Defect formation energy, gap between filled and empty levels and outward shift of the neighbours of point defects in crystals that contain hafnium

I calculated the defect formation energy, gap between filled and empty levels and outward shift of the neighbours of 6 point defects in crystals that contain hafnium with rVV10, using the unnamed code, and collected the results in the table below.

\begin{tabular}{lrrrrr}
\hline
crystal & crystal structure & defect & defect formation energy (eV) & gap between filled and empty levels (eV) & mean outward shift of neighbours (Å) \\
\hline
ZrHf3S8 & C2/m & Zr-on-Hf antisite (site 1 of 2), cell of 24 atoms & -0.016 & 0.847 & 0.02 \\
Hf2PtS6 & P-3m1 & Hf-on-Pt antisite, cell of 36 atoms & -2.842 & 0.706 & 0.15 \\
HfSnSeS3 & P3m1 & Se-on-Sn antisite, cell of 24 atoms & 2.053 & 0.529 & -0.01 \\
HfPtSn2S8 & P3m1 & Sn-on-S antisite (site 7 of 8), cell of 36 atoms & 1.270 & 0.024 & 0.13 \\
Zr2Hf3SeS9 & Cm & Hf vacancy (next to 4 S and 2 Se), cell of 29 atoms & 6.973 & 0.000 & 0.10 \\
ThCa2HfBr12 & Pmm2 & Br vacancy (site 8 of 8), cell of 31 atoms & 3.056 & 0.000 & 0.02 \\
\hline
\end{tabular}

The defect formation energy and the gap between filled and empty levels tend to run against each other: where the defect formation energy is higher, the gap between filled and empty levels is mostly smaller. Compare the Zr-on-Hf antisite in ZrHf3S8 with the Hf-on-Pt antisite in Hf2PtS6. With -0.016 eV against -2.842 eV, the Zr-on-Hf antisite in ZrHf3S8 has a higher defect formation energy, yet its gap between filled and empty levels of 0.847 eV is larger than the 0.706 eV of the Hf-on-Pt antisite in Hf2PtS6. For the defects, the charge is zero and the reference for exchanged atoms is the pure elements.